### Crystals of space group I4_1md: calculated maximum zone-centre phonon frequency without LO shift and formation energy

For 18 crystals of space group I4_1md, the maximum zone-centre phonon frequency without LO shift and formation energy were calculated with MACE-MPA-0 in MACE 0.3.16 and are given in the table.

| crystal | max. phonon at Γ, no LO shift (cm⁻¹) | formation energy (eV/atom) |
|---|---|---|
| LaMgSi | 344.3 | -0.4518 |
| TiSiO4 | 859.2 | -2.9211 |
| MnMoB2 | 740.4 | -0.4811 |
| Ba2O3 | 832.5 | -2.1876 |
| TiMoN | 527.5 | -0.8823 |
| TiSiN | 511.6 | -0.5866 |
| HfSnO4 | 745.8 | -2.7289 |
| ReMoB2 | 650.4 | -0.3199 |
| W2Si3Ge | 384.8 | -0.2419 |
| SnSiO4 | 840.5 | -2.1784 |
| TiRuO4 | 719.0 | -2.1109 |
| IrSnO4 | 687.4 | -1.3049 |
| TaAs | 257.2 | -0.4876 |
| VMoB2 | 631.5 | -0.6813 |
| ScTaO4 | 800.9 | -3.3449 |
| GePbO4 | 681.1 | -1.3002 |
| As2TeS2 | 315.7 | 0.1490 |
| LaTiSi | 297.6 | -0.3186 |

Crystals with a higher formation energy tend to have a lower maximum zone-centre phonon frequency without LO shift. An exception appears when MnMoB2 is compared with TiMoN. With a formation energy of -0.4811 eV/atom against -0.8823 eV/atom, MnMoB2 has the higher formation energy, while its maximum zone-centre phonon frequency without LO shift (740.4 cm⁻¹) is higher than that of TiMoN (527.5 cm⁻¹). The 8 crystals that contain oxygen have a mean maximum zone-centre phonon frequency without LO shift of 770.8 cm⁻¹. The others have a mean maximum zone-centre phonon frequency without LO shift of 466.1 cm⁻¹.